## Band gaps of crystals of space group Imma

This table brings together 6 crystals of space group Imma and their band gaps. The numbers come from PBE calculations run in Quantum ESPRESSO. The atomic positions and cell shapes were relaxed in advance, using PBEsol. The mean atomic mass is included for reference and follows from the formula alone.

| crystal | band gap (eV) | mean atomic mass (u) |
|---|---|---|
| ZrTaW | 0.000 | 152.00 |
| Pb4Se3S | 0.245 | 137.22 |
| CsNbWO6 | 2.847 | 56.18 |
| BaPbO3 | 0.262 | 78.51 |
| ZrVRe | 0.000 | 109.46 |
| KNbWO6 | 2.883 | 45.76 |

As a rule of thumb, the band gap tends to be smaller where the mean atomic mass is higher. There are exceptions. Not every crystal fits, though. Pb4Se3S has a higher mean atomic mass than ZrVRe (137.22 u against 109.46 u), yet a larger band gap (0.245 eV against 0.000 eV). If we split the table, the 3 crystals that contain oxygen come to a mean band gap of 1.997 eV, against 0.082 eV for all others. Keep in mind that PBE usually gives band gaps smaller than those measured.